**Table of elastic constant C12, mean nearest-neighbour distance and longitudinal speed of sound for crystals that contain lanthanum**

Calculated values of elastic constant C12, mean nearest-neighbour distance and longitudinal speed of sound for 12 crystals that contain lanthanum follow. All runs used r2SCAN in VASP 6.6.1.

```
crystal                    C12 (GPa)  mean nearest-neighbour distance (Å)  longitudinal speed of sound (km/s)
LaAs (rock salt)                25.5                               3.0987                               4.642
LaMg3 (Fm-3m)                   26.3                               3.2424                               4.798
La3Al (Cu3Au type)              28.5                               3.5272                               3.333
LaP (rock salt)                 30.0                               3.0330                               5.272
LaSnPb2 (P4/mmm)                44.0                               3.4599                               3.037
NaLaAsI (P4/mmm)                44.8                               3.0749                               4.022
LaIn2Sn (P4/mmm)                46.1                               3.3172                               3.538
LaGe3 (Cu3Au type)              50.1                               3.1392                               4.334
ThLaAg4 (P6/mmm)                73.8                               2.9686                               3.286
LaPt2Sn (P4/mmm)               103.0                               3.0356                               3.361
LaGaO3 (cubic perovskite)      131.5                               2.1021                               7.074
LaAlO3 (R-3c)                  244.7                               2.0253                               6.969
```

Mean nearest-neighbour distance and elastic constant C12 mostly move in opposite directions here. LaSnPb2 runs against this: its mean nearest-neighbour distance is larger than that of LaAs (3.4599 Å against 3.0987 Å), but its elastic constant C12 is higher (44.0 GPa against 25.5 GPa). The tendency also fails for LaGe3 and LaP. Although the mean nearest-neighbour distance of LaGe3 is larger (3.1392 Å against 3.0330 Å), its elastic constant C12 is higher (50.1 GPa against 30.0 GPa for LaP). LaAlO3 has the highest elastic constant C12 in the table (244.7 GPa), and LaAs has the lowest (25.5 GPa).